Crystals of space group Pm: band gap and effective hole mass

Calculations with LDA in CP2K 2026.2 gave the band gap and effective hole mass shown here for 8 crystals of space group Pm. The calculations used structures previously relaxed with PBE. Mean atomic mass: obtained from the formula, not computed.

| crystal | mean atomic mass (u) | band gap (eV) | hole mass (mₑ) |
|---|---|---|---|
| Si3GeSn2N8 | 36 | 1.93 | 1.95 |
| Ca2ZnCdO4 | 40 | 1.36 | 1.32 |
| Si3Ge3N8 | 30 | 3.23 | 1.21 |
| ScGa2BP4 | 40 | 0.53 | 0.68 |
| Al2GaN3 | 28 | 3.05 | 0.60 |
| MgZn2CdO4 | 41 | 0.57 | 0.42 |
| Ga3InN4 | 48 | 0.80 | 0.28 |
| AlIn5P6 | 66 | 0.52 | 0.12 |

Where the mean atomic mass is higher, the band gap is mostly smaller. The tendency does not hold in every case. Compare Ga3InN4 and ScGa2BP4: the former has the higher mean atomic mass (48 u against 40 u), but its band gap is larger (0.80 eV against 0.53 eV).